Calculated elastic constant C11 and isotopically pure lattice thermal conductivity at 300 K for crystals of space group P-3m1

The table below lists elastic constant C11 and isotopically pure lattice thermal conductivity at 300 K for 13 crystals of space group P-3m1, all calculated with PBEsol in VASP.

| crystal | C11 (GPa) | lattice thermal conductivity at 300 K, single isotopes (W/(m K)) |
|---|---|---|
| Pb3SeS2 | 98.83 | 1.5 |
| Ca3Sb2 | 65.61 | 2.2 |
| BaCaLi2Bi2 | 73.29 | 2.2 |
| NaLi2LaBi2 | 82.68 | 3.2 |
| NaLi2LaSb2 | 92.00 | 3.9 |
| Ba3SeS2 | 75.56 | 4.1 |
| BaMg2P2 | 103.24 | 6.0 |
| Sc2Ga3InN6 | 400.35 | 6.2 |
| Rb2PdC2 | 36.14 | 6.4 |
| SrMg2Sb2 | 79.57 | 6.5 |
| Cs2PtC2 | 36.26 | 6.5 |
| CaMg2N2 | 223.44 | 13.7 |
| Li2ZrN2 | 367.01 | 14.4 |

The highest elastic constant C11 in the table belongs to Sc2Ga3InN6 at 400.35 GPa, and the lowest to Rb2PdC2 at 36.14 GPa. For these crystals, knowing the isotopically pure lattice thermal conductivity at 300 K tells you little about the elastic constant C11. Mean elastic constant C11: 330.27 GPa for the 3 crystals that contain nitrogen, 74.32 GPa for all the others.